## A table of band gaps for crystals that contain silicon

The table lists the band gaps of 9 crystals that contain silicon, which I calculated with PBEsol0 in VASP 6.6.1. I used structures that had been relaxed beforehand with PBEsol. Unlike the other columns, the mean atomic mass follows directly from the formula.

\begin{tabular}{lrr}
\hline
crystal & mean atomic mass (u) & band gap (eV) \\
\hline
TiSiC2 (P3m1) & 25.0 & 2.119 \\
ZnSiN2 (R3m) & 30.4 & 2.676 \\
ZrSiO4 (I4\_1/amd) & 30.6 & 7.266 \\
GeSiC2 (P-4m2) & 31.2 & 2.963 \\
SnSiO4 (Cmmm) & 35.1 & 4.759 \\
ZrHf2Si2GeN8 (C2) & 49.2 & 3.497 \\
ZrHfSiN4 (I2\_12\_12\_1) & 50.5 & 3.183 \\
NiSiBi2O6 (R3) & 60.1 & 5.132 \\
SiGeSn2 (R3m) & 84.5 & 1.046 \\
\hline
\end{tabular}

The band gap and the mean atomic mass do not appear to be related in any clear way here. The band gap ranges from 1.046 eV for SiGeSn2 to 7.266 eV for ZrSiO4.